To get a feel for how such data can be read, we start from a table of 11 point defects in crystals that contain oxygen. Their density of states near the Fermi level and maximum shift of a host atom were calculated with PBEsol in the unnamed code.

```
crystal   crystal structure                                      defect  DOS within 0.4 eV of the Fermi level (states/eV per atom)  max. shift of a host atom (Å)
MnInO3             P6_3/mmc                Mn vacancy, cell of 29 atoms                                                       0.12                           0.41
WSiGe2O8               Cmm2   O vacancy (site 2 of 4), cell of 23 atoms                                                       0.18                           0.26
ThAgPO               P4/nmm            F interstitial, cell of 33 atoms                                                       0.19                           0.25
AuO                    C2/c                 O vacancy, cell of 31 atoms                                                       0.23                           0.56
TiIrO4                 Cmmm            H interstitial, cell of 25 atoms                                                       0.32                           0.23
MnO2               P4_2/mnm                 O vacancy, cell of 23 atoms                                                       0.32                           0.15
Mg2BiO4              spinel                Bi vacancy, cell of 27 atoms                                                       0.33                           0.27
IrO2               I4_1/amd           Ir interstitial, cell of 31 atoms                                                       0.44                           1.00
Ba2MoO4              I4/mmm  O vacancy (next to 2 Mo), cell of 34 atoms                                                       0.47                           0.08
IrBiO4                 C2/c                Bi vacancy, cell of 35 atoms                                                       0.63                           0.25
AlSi2O6                C222         Al-on-Si antisite, cell of 36 atoms                                                       0.66                           0.33
```

Reading down the column, we find that the density of states near the Fermi level is highest for the Al-on-Si antisite in AlSi2O6, at 0.66 states/eV per atom, and lowest for the Mn vacancy in MnInO3, at 0.12 states/eV per atom. If we compare the maximum shift of a host atom with the density of states near the Fermi level, no clear pattern appears in these data.